Calculated values of formation energy, shear modulus and longitudinal speed of sound for 13 crystals of three elements are collected in the table. All calculations used PBEsol and were run in the unnamed plane-wave code.

| crystal | formation energy (eV/atom) | shear modulus (GPa) | longitudinal speed of sound (km/s) |
|---|---|---|---|
| TaCo6W (P-6m2) | −0.210 | 148.86 | 6.1 |
| Ca3GeSe4 (Pmmm) | −1.564 | 34.26 | 4.8 |
| InRuPb (Imma) | 0.231 | 37.50 | 3.8 |
| Cd3Se2S (Immm) | −0.499 | 33.46 | 4.2 |
| Ti3Al2W3 (R32) | −0.158 | 69.40 | 5.2 |
| Sn2As2O7 (Fd-3m) | −1.171 | 75.75 | 6.6 |
| ScIn3N4 (P3m1) | −0.429 | 51.11 | 5.8 |
| Y3ScCu4 (Im-3m) | −0.215 | 37.39 | 4.6 |
| V2AlC (R-3m) | −0.491 | 74.63 | 7.5 |
| CaPbCl4 (R-3m) | −1.817 | 12.99 | 3.8 |
| Nb2CoSi2 (Immm) | −0.770 | 137.08 | 7.5 |
| Zn4BeSe5 (I-4) | −0.690 | 32.68 | 4.6 |
| NbWO4 (I-4m2) | −2.241 | 111.82 | 6.6 |

The formation energy ranges from −2.241 eV/atom for NbWO4 to 0.231 eV/atom for InRuPb. Between the formation energy and the longitudinal speed of sound of these crystals there is no clear connection.